This table holds the lattice parameter a, band gap and minimum optical phonon frequency that I calculated for 7 crystals of space group Pa-3. The calculations were done with PBE in Quantum ESPRESSO.

| crystal | a (Å) | band gap (eV) | min. optical phonon at Γ (cm⁻¹) |
|---|---|---|---|
| MgF2 | 5.0148 | 6.701 | 124.7 |
| HfO2 | 5.1963 | 3.976 | −126.3 |
| TiO2 | 4.8960 | 1.449 | −258.0 |
| MgTe2 | 7.1070 | 1.084 | 54.7 |
| GeO2 | 4.7657 | 0.797 | 172.0 |
| HfS2 | 6.2943 | 0.555 | −72.6 |
| SnS2 | 6.3958 | 0.000 | −48.1 |

Of all the crystals, GeO2 has the highest minimum optical phonon frequency, at 172.0 cm⁻¹, and TiO2 has the lowest, at −258.0 cm⁻¹. The minimum optical phonon frequency and the lattice parameter a do not appear to be related in any clear way here. With PBE, calculated band gaps usually come out smaller than measured values. The table gives phonon frequencies. I have written imaginary ones as negative values, and each of them indicates that the structure is not stable in this arrangement.